### Computed band gaps for crystals that contain indium

These are calculated values, not measured ones: band gaps for 9 crystals that contain indium, computed with mBJ using VASP. All geometries come from an earlier relaxation with PBEsol. The mean atomic mass follows from the formula alone and was not computed. The calculations do not settle whether each of these crystals can be made. Some are paper structures only.

| crystal | structure | band gap (eV) | mean atomic mass (u) |
|---|---|---|---|
| YIn2BiO6 | P-3m1 | 2.4 | 62.35 |
| Al3InO6 | R3 | 5.6 | 29.18 |
| Al2InN3 | I-4m2 | 2.7 | 35.13 |
| Al3In3Sb4As2 | Cm | 0.7 | 88.52 |
| InCuO2 | P6_3/mmc | 0.7 | 52.59 |
| InAlN2 | P-4m2 | 2.1 | 42.45 |
| YSc4AlInN7 | Cm | 1.6 | 36.33 |
| Al2In2SbP3 | Cmm2 | 1.1 | 62.29 |
| VInO4 | I4_1/a | 2.8 | 38.29 |

There is a tendency for the band gap to be smaller where the mean atomic mass is higher. An exception to this is YIn2BiO6 compared with InCuO2. Its mean atomic mass is higher (62.35 u against 52.59 u), and still its band gap (2.4 eV) is larger than that of InCuO2 (0.7 eV).